The table lists 11 crystals of space group P6_3/mmc with their volume per atom, formation energy and net spin moment per atom, calculated with r2SCAN in VASP.

\begin{tabular}{lrrr}
\hline
crystal & volume per atom (Å³) & formation energy (eV/atom) & net moment per atom (μB) \\
\hline
CsVBr3 & 32.7 & -1.752 & 0.6 \\
InCo2 & 14.4 & 0.313 & 1.1 \\
CoPd3 & 14.2 & 0.016 & 0.8 \\
BaMnO3 & 13.7 & -2.624 & 0.6 \\
Nb2Co3Ru & 13.5 & -0.098 & 0.8 \\
Nb2MnCo3 & 13.3 & -0.075 & 1.0 \\
Nb2FeCo3 & 13.2 & -0.083 & 1.2 \\
Ru2Si & 13.2 & -0.141 & 0.4 \\
V3Si & 13.1 & -0.335 & 0.3 \\
SrMnO3 & 12.4 & -2.578 & 0.6 \\
CoNi3 & 10.6 & 0.015 & 1.0 \\
\hline
\end{tabular}

The net spin moment per atom and the formation energy tend to increase together. An exception is BaMnO3: its net spin moment per atom is larger than that of V3Si (0.6 μB against 0.3 μB), yet its formation energy is lower (-2.624 eV/atom against -0.335 eV/atom). Nb2FeCo3 and CoPd3 likewise depart from the tendency. The net spin moment per atom of Nb2FeCo3 is larger (1.2 μB against 0.8 μB), but its formation energy, at -0.083 eV/atom, is lower than the 0.016 eV/atom of CoPd3. Mean net spin moment per atom: 1.0 μB for the 6 crystals that contain cobalt, 0.5 μB for all others. The largest net spin moment per atom in the table is found for Nb2FeCo3 (1.2 μB), the smallest for V3Si (0.3 μB).